### Films that contain oxygen: band gap and ionisation energy

We calculated the band gap and ionisation energy of 13 films that contain oxygen with PBEsol, using the unnamed code, and collected the results in the table.

\begin{tabular}{lrrrr}
\hline
crystal & crystal structure & film & band gap (eV) & ionisation energy (eV) \\
\hline
LaNbO4(101) & I4\_1/a & 4.9 Å & 4.35 & 6.895 \\
MgSiO3(110) & Cmcm & 10.3 Å & 3.34 & 6.082 \\
VTlO3(010) & Pbcm & 5.5 Å & 3.10 & 7.111 \\
MgO(10-10) & – & 12 Å, Mg at the surface & 3.09 & 5.277 \\
GdNbO4(101) & I4\_1/a & 9.4 Å & 2.88 & 5.409 \\
Li2O(311) & – & 14 Å, Li at the surface & 2.77 & 4.222 \\
YNbO4(100) & P2\_1 & 5.1 Å & 2.74 & 6.781 \\
MgZn4O5(110) & I4/mmm & 6.4 Å & 1.09 & 4.995 \\
Ba4P2O(110) & Cmce & 6.5 Å & 0.85 & 2.512 \\
ZnCd2HgO4(11-20) & P3m1 & 8.7 Å & 0.60 & 5.716 \\
AlInCu2O4(10-10) & P-3m1 & 13.3 Å & 0.41 & 4.921 \\
InCuO2(11-20) & R-3m & 6.6 Å & 0.37 & 4.747 \\
ThAgPO(100) & P4/nmm & 4.0 Å & 0.16 & 4.024 \\
\hline
\end{tabular}

- Start with the extremes: the ionisation energy is highest for VTlO3(010), at 7.111 eV, and lowest for Ba4P2O(110), at 2.512 eV.
- Where the band gap is larger, the ionisation energy is usually higher too.
- ZnCd2HgO4(11-20) and Li2O(311) break the rule: Li2O(311) has a larger band gap (2.77 eV against 0.60 eV) and still a lower ionisation energy (4.222 eV against 5.716 eV).
- MgO(10-10) is another exception: its band gap is larger than that of YNbO4(100) (3.09 eV against 2.74 eV), yet its ionisation energy is lower (5.277 eV against 6.781 eV).
- Averaged over the 3 crystals that contain niobium, the ionisation energy is 6.362 eV. The remaining crystals average 4.961 eV.
- A similar band gap does not mean a similar ionisation energy. Li2O(311) and YNbO4(100) have a band gap of 2.77 eV and 2.74 eV, but an ionisation energy of 4.222 eV and 6.781 eV.